### Niobium-doped crystals, change in volume per atom and substitution energy

The following 12 niobium-doped crystals are listed with their change in volume per atom and substitution energy, as calculated in the unnamed code with r2SCAN+D3(BJ)-ATM.

\begin{tabular}{lrrrr}
\hline
crystal & crystal structure & defect & change in volume (\%) & substitution energy (eV) \\
\hline
Hf3Te2S4 & P3m1 & Nb-doped, cell of 36 atoms & -1.14 & 2.594 \\
BaSrZr2O6 & I-42m & Nb-doped, cell of 40 atoms & -0.69 & 2.990 \\
CuInS2 & I-42d & Nb-doped, cell of 32 atoms & -0.57 & 0.395 \\
Ta4Ru3W & I4/mmm & Nb-doped, cell of 32 atoms & 0.02 & 0.231 \\
TiTaCN & R3m & Nb-doped, cell of 28 atoms & 0.05 & 0.050 \\
TiS2 & CdI2 type & Nb-doped, cell of 27 atoms & 0.08 & 1.044 \\
TiAl3 & Cu3Au type & Nb-doped, cell of 32 atoms & 0.22 & 0.404 \\
Hf3TiO8 & P-43m & Nb-doped, cell of 48 atoms & 0.52 & 2.440 \\
InN & wurtzite & Nb-doped, cell of 36 atoms & 0.60 & -1.260 \\
AlN & wurtzite & Nb-doped, cell of 48 atoms & 1.52 & 4.073 \\
Cu2ZnSnSe4 & I-4 & Nb-doped, cell of 40 atoms & 2.68 & 1.365 \\
GeO2 & Pbcn & Nb-doped, cell of 24 atoms & 4.16 & -1.806 \\
\hline
\end{tabular}

The highest substitution energy belongs to Nb-doped AlN, at 4.073 eV. The lowest belongs to Nb-doped GeO2, at -1.806 eV. No clear connection between change in volume per atom and substitution energy is apparent here.

All defects are neutral, and their energies are for atom exchange with the pure elements.